This page gives calculated density of states near the Fermi level and change in volume per atom for 12 point defects in crystals that contain cobalt. The calculations were done in VASP at the PBE level.

| crystal | crystal structure | defect | DOS within 0.4 eV of the Fermi level (states/eV per atom) | change in volume (%) |
|---|---|---|---|---|
| Co3NiSi8 | Cmmm | 12.5% Ge | 0.3 | 2.172 |
| CoNiSi2 | Pmm2 | 12.5% Zn | 0.4 | 1.377 |
| CoAgAs4 | R-3m | 6.25% Ge | 0.5 | -0.243 |
| Al3CoAg2 | P3m1 | B-doped, cell of 24 atoms | 0.5 | -0.930 |
| CoPd2IrAs2 | Pmn2_1 | 25% Ni | 0.5 | -2.297 |
| Al6Co3AgRu2 | P-3m1 | 16.7% Cd | 0.6 | 5.362 |
| Fe2Co2Ni3Pt | P4mm | Au-doped, cell of 32 atoms | 0.9 | 2.103 |
| Fe2CoNi | P4/mmm | 12.5% Cu | 1.1 | 0.299 |
| FeCo2Ni | Cmmm | 12.5% Al | 1.1 | 0.628 |
| Co | fcc | 6.25% Ni | 1.2 | 0.182 |
| Mn2Co3Ni3 | P-4m2 | 16.7% Cu | 1.3 | 1.412 |
| Co2Ni9Pt | P4/mmm | 11.1% Cu | 1.4 | 0.791 |

Al6Co3AgRu2 with 16.7% Cd comes out with the largest change in volume per atom, at 5.362 %, while CoPd2IrAs2 with 25% Ni has the smallest change in volume per atom, at -2.297 %. We see no clear connection between the density of states near the Fermi level and the change in volume per atom here.